### Calculated ionisation energy and minimum direct gap for films that contain tellurium

The table lists ionisation energy and minimum direct gap for 9 films that contain tellurium. We compute every value with PBEsol+D3(BJ), running VASP 6.6.1. Before these calculations, we relax the crystal structures with a different method, PBEsol.

```
crystal            crystal structure                    film  ionisation energy (eV)  minimum direct gap (eV)
LaBiTeO2(101)                      –  8 Å, La at the surface                    2.41                    1.369
K4TeSe(11-20)                   R-3m                  11.1 Å                    3.77                    1.883
Bi2TeO2(101)                       –  8 Å, Bi at the surface                    4.14                    1.127
Na2Li2TeSe(11-20)                R3m                   7.1 Å                    4.63                    2.211
CaTe(001)                  rock salt                  12.6 Å                    4.69                    1.579
LiTeH(110)                    Pmc2_1                  11.2 Å                    4.97                    2.222
Sb4Te3Se3(010)                  C2/m                   4.1 Å                    5.06                    1.335
HgCdTe2(11-20)                  P3m1                   9.2 Å                    5.21                    1.171
Zn2TeS(11-20)                   P3m1                   6.1 Å                    5.63                    2.214
```

Of all these crystals, Bi2TeO2(101) shows the smallest minimum direct gap at 1.127 eV, while LiTeH(110) reaches 2.222 eV, the largest minimum direct gap here. We find no clear link between minimum direct gap and ionisation energy across this table.